### Defect formation energy, density of states near the Fermi level and maximum atomic spin moment across oxygen vacancies

The table lists defect formation energy, density of states near the Fermi level and maximum atomic spin moment for 9 oxygen vacancies. All values were calculated with r2SCAN in the unnamed code.

\begin{tabular}{lrrrrr}
\hline
crystal & crystal structure & defect & defect formation energy (eV) & DOS within 0.4 eV of the Fermi level (states/eV per atom) & max. spin moment of an atom (μB) \\
\hline
RuBi6O12 & R-3 & O vacancy (next to 2 Bi), cell of 37 atoms & 0.8 & 0.033 & 1.71 \\
CaMn2Si4O12 & C2 & O vacancy (site 3 of 6), cell of 37 atoms & 5.1 & 0.047 & 3.76 \\
Ba2FeBiO6 & Fm-3m & O vacancy, cell of 29 atoms & 1.1 & 0.098 & 3.34 \\
Ba3FeBi2O9 & P-3m1 & O vacancy (next to 2 Bi), cell of 29 atoms & 1.9 & 0.106 & 3.54 \\
Ba2RuPbO6 & I4/m & O vacancy (6-fold site), cell of 29 atoms & 2.0 & 0.129 & 1.79 \\
LiNiP2O7 & C2 & O vacancy (site 3 of 4), cell of 32 atoms & 1.0 & 0.147 & 1.61 \\
Ba2NbFeO6 & P4/mmm & O vacancy (next to 1 Fe and 1 Nb), cell of 29 atoms & 4.5 & 0.165 & 3.66 \\
CrAg2O2 & P-3m1 & O vacancy, cell of 34 atoms & 4.3 & 0.297 & 2.55 \\
ScMnAsO & P4/nmm & O vacancy, cell of 31 atoms & 5.6 & 0.472 & 3.64 \\
\hline
\end{tabular}

Crystals with a higher defect formation energy tend to have a larger maximum atomic spin moment. The O vacancy in Ba2RuPbO6 breaks the tendency. With 2.0 eV, its defect formation energy is higher than the 1.1 eV of the O vacancy in Ba2FeBiO6. Its maximum atomic spin moment of 1.79 μB is smaller than the 3.34 μB of the O vacancy in Ba2FeBiO6. The O vacancy in CrAg2O2 and the O vacancy in Ba3FeBi2O9 likewise go against the tendency. With 4.3 eV, the O vacancy in CrAg2O2 has the higher defect formation energy of the two. The O vacancy in Ba3FeBi2O9 has 1.9 eV. Yet the maximum atomic spin moment of the O vacancy in CrAg2O2, 2.55 μB, is smaller than that of the O vacancy in Ba3FeBi2O9, 3.54 μB. All defects here carry no charge. Energies refer to atoms exchanged with the pure elements.